For 16 crystals that contain tellurium, the maximum atomic spin moment and degree of spin polarisation near the Fermi level given below were obtained from r2SCAN+rVV10 calculations carried out in VASP. The crystal structures used here had previously been relaxed with rev-vdW-DF2. The mean atomic mass listed in the table is obtained from the formula and does not depend on the calculations.

```json
[
  {"crystal": "MnFeTeSe", "structure": "Pmm2", "mean atomic mass (u)": 79.3, "max. spin moment of an atom (μB)": 2.87, "degree of spin polarisation (%)": 2.63},
  {"crystal": "MnPTe3", "structure": "R-3", "mean atomic mass (u)": 93.7, "max. spin moment of an atom (μB)": 3.44, "degree of spin polarisation (%)": 14.41},
  {"crystal": "VReTe2Se2", "structure": "P-6m2", "mean atomic mass (u)": 108.4, "max. spin moment of an atom (μB)": 1.05, "degree of spin polarisation (%)": 15.36},
  {"crystal": "VPtTe2Se2", "structure": "P2/m", "mean atomic mass (u)": 109.9, "max. spin moment of an atom (μB)": 1.76, "degree of spin polarisation (%)": 29.97},
  {"crystal": "CrTe2", "structure": "P-3m1", "mean atomic mass (u)": 102.4, "max. spin moment of an atom (μB)": 3.06, "degree of spin polarisation (%)": 32.02},
  {"crystal": "FeCuTeSe", "structure": "Pmm2", "mean atomic mass (u)": 81.5, "max. spin moment of an atom (μB)": 3.23, "degree of spin polarisation (%)": 34.28},
  {"crystal": "Fe2TeSe", "structure": "P4mm", "mean atomic mass (u)": 79.6, "max. spin moment of an atom (μB)": 2.53, "degree of spin polarisation (%)": 34.76},
  {"crystal": "VCoTe4", "structure": "P-6m2", "mean atomic mass (u)": 103.4, "max. spin moment of an atom (μB)": 1.37, "degree of spin polarisation (%)": 36.44},
  {"crystal": "VPtTe2Se2", "structure": "P-6m2", "mean atomic mass (u)": 109.9, "max. spin moment of an atom (μB)": 1.40, "degree of spin polarisation (%)": 39.85},
  {"crystal": "Mn3Te4", "structure": "R-3m", "mean atomic mass (u)": 96.5, "max. spin moment of an atom (μB)": 3.60, "degree of spin polarisation (%)": 46.60},
  {"crystal": "Re2Te3Se", "structure": "P3m1", "mean atomic mass (u)": 139.0, "max. spin moment of an atom (μB)": 1.03, "degree of spin polarisation (%)": 65.00},
  {"crystal": "ReMoTe4", "structure": "P-6m2", "mean atomic mass (u)": 132.1, "max. spin moment of an atom (μB)": 1.01, "degree of spin polarisation (%)": 77.76},
  {"crystal": "VGe2SbTe5", "structure": "P3m1", "mean atomic mass (u)": 106.2, "max. spin moment of an atom (μB)": 2.32, "degree of spin polarisation (%)": 84.62},
  {"crystal": "Cr2TeI2O", "structure": "Pmm2", "mean atomic mass (u)": 83.6, "max. spin moment of an atom (μB)": 3.56, "degree of spin polarisation (%)": 85.24},
  {"crystal": "Cr2TeCl2O", "structure": "Pmm2", "mean atomic mass (u)": 53.1, "max. spin moment of an atom (μB)": 3.72, "degree of spin polarisation (%)": 91.31},
  {"crystal": "VMoTe2Se2", "structure": "P-6m2", "mean atomic mass (u)": 93.3, "max. spin moment of an atom (μB)": 1.11, "degree of spin polarisation (%)": 91.75}
]
```

VMoTe2Se2 and MnFeTeSe mark the two ends of the degree of spin polarisation near the Fermi level range, at 91.75 % and 2.63 % respectively. No clear relation between degree of spin polarisation near the Fermi level and maximum atomic spin moment is apparent in this table. Cr2TeCl2O and VMoTe2Se2 have nearly the same degree of spin polarisation near the Fermi level (91.31 % and 91.75 %) but clearly different maximum atomic spin moments (3.72 μB and 1.11 μB).